Results for crystals that contain tantalum, density, mean nearest-neighbour distance and formation energy

For 11 crystals that contain tantalum I computed the density, mean nearest-neighbour distance and formation energy with SevenNet-l3i5 in SevenNet 0.13.0, and the results are collected in the table below.

\begin{tabular}{lrrr}
\hline
crystal & density (g/cm³) & mean nearest-neighbour distance (Å) & formation energy (eV/atom) \\
\hline
TaIr2MoSi2 (Pmc2\_1) & 13.487 & 2.4676 & -0.71 \\
TiTaRu2 (Heusler) & 11.628 & 2.7138 & -0.57 \\
TaFeSb (half-Heusler) & 11.268 & 2.5793 & -0.28 \\
TaMoAsC (P3m1) & 10.961 & 2.3061 & -0.18 \\
TaWMo2As4 (Pmm2) & 10.602 & 2.5610 & -0.23 \\
TaGaC2 (P6\_3mc) & 8.605 & 2.0324 & 0.21 \\
TaAl2Ni (I-4m2) & 8.258 & 2.6686 & -0.37 \\
TaAsO4 (Cmmm) & 7.075 & 2.0194 & -1.93 \\
ScTaO4 (P2/c) & 6.694 & 1.9681 & -3.19 \\
RbTaCuN2 (P-4m2) & 6.483 & 2.2714 & -0.24 \\
TaNbO5 (C2/m) & 5.869 & 1.9493 & -2.68 \\
\hline
\end{tabular}

Looking at the mean nearest-neighbour distance, the extremes are TiTaRu2 at 2.7138 Å and TaNbO5 at 1.9493 Å. As a rough rule in this table, the density is higher for crystals whose mean nearest-neighbour distance is larger, although not every pair follows it. The trend breaks for TaAl2Ni relative to TaIr2MoSi2, where a larger mean nearest-neighbour distance (2.6686 Å rather than 2.4676 Å) comes with a density that is lower, namely 8.258 g/cm³ rather than 13.487 g/cm³.